Films that contain germanium: work function and surface energy

For 14 films that contain germanium, the table gives the work function and surface energy as PBEsol calculations in the unnamed plane-wave code yield them.

| crystal | crystal structure | film | work function (eV) | surface energy (J/m²) |
|---|---|---|---|---|
| Sr2LiGe3(010) | Pnnm | 17.6 Å | 2.52 | 0.4 |
| CuGe2As3(010) | Cc | 11.9 Å | 4.58 | 0.7 |
| PdPtSiGe(001) | P2_1/m | 6.1 Å | 4.48 | 1.2 |
| ZrPtGe2(010) | Pmn2_1 | 6.2 Å | 3.95 | 1.3 |
| MoGeO2(11-20) | R-3m | 4.2 Å | 3.80 | 1.3 |
| HfGeTe(100) | P4/nmm | 9.6 Å | 4.40 | 1.3 |
| CoNiSiGe(100) | P2_1 | 13.5 Å | 4.81 | 1.4 |
| NiPtGe(100) | Pmmn | 7.0 Å | 4.87 | 1.4 |
| Ni6Ge2P(10-10) | P-62m | 5.3 Å | 4.86 | 1.9 |
| V2CoRhGe2(100) | Pmn2_1 | 3.7 Å | 4.65 | 2.1 |
| MoSiGe(110) | I4mm | 9.2 Å | 4.32 | 2.2 |
| TiVSi2Ge2(110) | F222 | 10.3 Å | 4.19 | 2.2 |
| VW3Si6Ge2(100) | C2/m | 7.9 Å | 4.45 | 2.3 |
| Zr2TaGe2(100) | P4/mbm | 10.4 Å | 3.87 | 2.5 |

Knowing the work function of a crystal here tells little about its surface energy.